Crystals of space group P3m1 that contain nitrogen and their net spin moment per atom, lattice parameter a and density

Below you'll find the net spin moment per atom, lattice parameter a and density of 11 crystals of space group P3m1 that contain nitrogen. Everything was calculated in Quantum ESPRESSO at the PBE level.

<table>
<tr><th>crystal</th><th>net moment per atom (μB)</th><th>a (Å)</th><th>density (g/cm³)</th></tr>
<tr><td>CoSnN2</td><td>0.46</td><td>3.293</td><td>6.5</td></tr>
<tr><td>VInAsN</td><td>0.27</td><td>3.179</td><td>5.7</td></tr>
<tr><td>NbCrN2</td><td>0.36</td><td>3.159</td><td>6.1</td></tr>
<tr><td>TaCrN2</td><td>0.34</td><td>3.147</td><td>9.2</td></tr>
<tr><td>Ti2CrCN2</td><td>0.33</td><td>3.014</td><td>5.5</td></tr>
<tr><td>TiNbCN</td><td>0.06</td><td>2.991</td><td>6.4</td></tr>
<tr><td>CrW3N4</td><td>0.24</td><td>2.967</td><td>11.8</td></tr>
<tr><td>Ti2Mo2CN3</td><td>0.15</td><td>2.889</td><td>7.0</td></tr>
<tr><td>Ta2Cr3CN4</td><td>0.07</td><td>2.833</td><td>10.3</td></tr>
<tr><td>TiV4CN4</td><td>0.08</td><td>2.789</td><td>5.9</td></tr>
<tr><td>TiCr4CN4</td><td>0.11</td><td>2.726</td><td>6.3</td></tr>
</table>

The largest net spin moment per atom in the table belongs to CoSnN2, at 0.46 μB, and the smallest to TiNbCN, at 0.06 μB. In most cases, a crystal with a larger lattice parameter a also has a larger net spin moment per atom. It doesn't hold for TiNbCN compared with TiCr4CN4. Its lattice parameter a is larger (2.991 Å against 2.726 Å), yet its net spin moment per atom, at 0.06 μB, is smaller than that of TiCr4CN4, at 0.11 μB. There's a further exception with TaCrN2 and VInAsN. The lattice parameter a of VInAsN (3.179 Å) is larger than that of TaCrN2 (3.147 Å), and yet the net spin moment per atom of VInAsN, 0.27 μB, is smaller than that of TaCrN2, 0.34 μB. One caveat: whether all of these crystals can be made is not something this kind of calculation shows, and some exist only on paper.